This page collects calculated Debye temperature and effective electron mass for 15 crystals of four elements. The calculations used PBEsol in VASP.

| crystal | structure | elastic Debye temperature (K) | electron mass (mₑ) |
|---|---|---|---|
| Al6Sb3AsP2 | Pmm2 | 349.17 | 0.253 |
| ZnCd2SeS2 | P3m1 | 232.98 | 0.099 |
| Mg2Zn3CdO6 | P31m | 391.86 | 0.204 |
| YSc2InN4 | P4/mmm | 670.42 | 0.091 |
| ZrHf2SnO8 | P1 | 477.62 | 1.320 |
| RbK3ZnP2 | R3m | 192.92 | 0.270 |
| AlAgSeS | I2_12_12_1 | 199.81 | 0.169 |
| GaBiSO6 | P312 | 487.67 | 0.710 |
| K2SrC2O6 | R-3m | 356.69 | 0.677 |
| Zn6TeSe3S2 | P3m1 | 283.09 | 0.100 |
| CdSnSeS | R3m | 237.82 | 0.492 |
| KLiTa2O6 | Fm-3m | 602.73 | 0.387 |
| Sr2ZnTeO6 | Fm-3m | 488.30 | 0.236 |
| Al2GaSb2As | Cm | 295.66 | 0.180 |
| MgScGaO4 | Imma | 606.13 | 0.343 |

The Debye temperature does not follow the effective electron mass in any obvious way. Of all entries, ZrHf2SnO8 has the largest effective electron mass, 1.320 mₑ. YSc2InN4 has the smallest one, 0.091 mₑ. Among the entries, 7 contain oxygen. Their effective electron mass averages 0.554 mₑ, while the other crystals average 0.207 mₑ.

Calculations of this kind do not show whether all of these crystals can be made. Some of them exist only on paper.